# Computed ionisation energy, minimum direct gap and electron affinity of films that contain antimony

Calculated ionisation energy, minimum direct gap and electron affinity are given here for 12 films that contain antimony. The method is LDA, and the program is SIESTA. These calculations start from structures relaxed with PBE.

<table>
<tr><th>crystal</th><th>crystal structure</th><th>film</th><th>ionisation energy (eV)</th><th>minimum direct gap (eV)</th><th>electron affinity (eV)</th></tr>
<tr><td>AlGa2SbAs2(010)</td><td>Cm</td><td>4.2 Å</td><td>5.32</td><td>1.570</td><td>3.8</td></tr>
<tr><td>Al4GaSb5(11-20)</td><td>R3m</td><td>4.4 Å</td><td>5.13</td><td>1.485</td><td>3.7</td></tr>
<tr><td>GaIn2Sb2As(11-20)</td><td>P3m1</td><td>4.5 Å</td><td>5.05</td><td>1.473</td><td>3.9</td></tr>
<tr><td>GaAlSb2(010)</td><td>Cm</td><td>4.4 Å</td><td>5.06</td><td>1.407</td><td>3.9</td></tr>
<tr><td>Al2Ga3Sb2As3(100)</td><td>I-4m2</td><td>4.2 Å</td><td>5.11</td><td>1.050</td><td>4.1</td></tr>
<tr><td>BaMg2Sb2(10-11)</td><td>P-3m1</td><td>14.9 Å</td><td>4.59</td><td>1.003</td><td>3.6</td></tr>
<tr><td>AlIn2SbAs2(100)</td><td>Imm2</td><td>8.7 Å</td><td>4.99</td><td>0.893</td><td>4.1</td></tr>
<tr><td>AlGa2Sb3(100)</td><td>Imm2</td><td>8.8 Å</td><td>4.74</td><td>0.842</td><td>4.0</td></tr>
<tr><td>Ga2InSbAs2(11-20)</td><td>P3m1</td><td>8.6 Å</td><td>4.92</td><td>0.815</td><td>4.1</td></tr>
<tr><td>SrTiNi2Sb2(11-20)</td><td>R3m</td><td>4.3 Å</td><td>3.53</td><td>0.433</td><td>3.1</td></tr>
<tr><td>Al2InSb3(11-20)</td><td>P3m1</td><td>6.7 Å</td><td>4.91</td><td>0.403</td><td>4.7</td></tr>
<tr><td>AuGe2SbTe5(11-20)</td><td>P3m1</td><td>4.2 Å</td><td>4.52</td><td>0.360</td><td>4.3</td></tr>
</table>

In most pairs of crystals, the one with the larger minimum direct gap also has the higher ionisation energy. Compare BaMg2Sb2(10-11) with Ga2InSbAs2(11-20). The minimum direct gap of BaMg2Sb2(10-11) is larger: 1.003 eV against 0.815 eV. The ionisation energy of BaMg2Sb2(10-11) is lower: 4.59 eV against 4.92 eV.

The ionisation energy is highest for AlGa2SbAs2(010) (5.32 eV). It is lowest for SrTiNi2Sb2(11-20) (3.53 eV). The mean ionisation energy is 5.05 eV for crystals that contain gallium. There are 7 of them. The remaining crystals average 4.51 eV.